For 9 crystals of space group Cm I ran PET-MAD-S 1.6 calculations in UPET. The table shows the resulting density and mean nearest-neighbour distance. The average atomic mass is fixed by the formula, so it doesn't depend on the calculations.

| crystal | mean atomic mass (u) | density (g/cm³) | mean nearest-neighbour distance (Å) |
|---|---|---|---|
| Al4As3F3 | 39.0 | 3.6 | 2.047 |
| Sc2AlGaSiO8 | 26.4 | 4.2 | 1.862 |
| Al3GaIn2As6 | 69.2 | 4.7 | 2.485 |
| In2TeS | 97.3 | 5.6 | 2.640 |
| AlInSbN | 69.4 | 5.7 | 2.175 |
| Al2Ga3In3N8 | 45.0 | 5.9 | 1.960 |
| LuScTa2O8 | 59.2 | 6.9 | 1.945 |
| TaNb3As4P4 | 73.6 | 7.1 | 2.524 |
| TaNbMo3 | 112.3 | 11.2 | 2.748 |

- Of all the entries, TaNbMo3 comes out with the highest density (11.2 g/cm³), while the lowest density belongs to Al4As3F3 (3.6 g/cm³).
- As a rough trend, the entries with a higher mean atomic mass also have a higher density.
- It doesn't hold for every pair. For In2TeS I get a mean atomic mass of 97.3 u and a density of 5.6 g/cm³, for LuScTa2O8 a mean atomic mass of 59.2 u and a density of 6.9 g/cm³, so In2TeS has the higher mean atomic mass but its density is lower.
- Although its atoms are heavier, In2TeS is the less dense of the two because they take up more room: 29.063 Å³ per atom against 14.168 Å³ for LuScTa2O8.
- Another exception is Al3GaIn2As6: its mean atomic mass is higher than that of Al2Ga3In3N8 (69.2 u against 45.0 u), yet its density is lower (4.7 g/cm³ against 5.9 g/cm³).
- I would explain the lower density of Al3GaIn2As6 by the space its atoms need. The volume per atom is 24.654 Å³, compared with 12.625 Å³ in Al2Ga3In3N8, which outweighs the heavier atoms.
- The 3 crystals that contain tantalum have a mean density of 8.4 g/cm³, the others one of 5.0 g/cm³.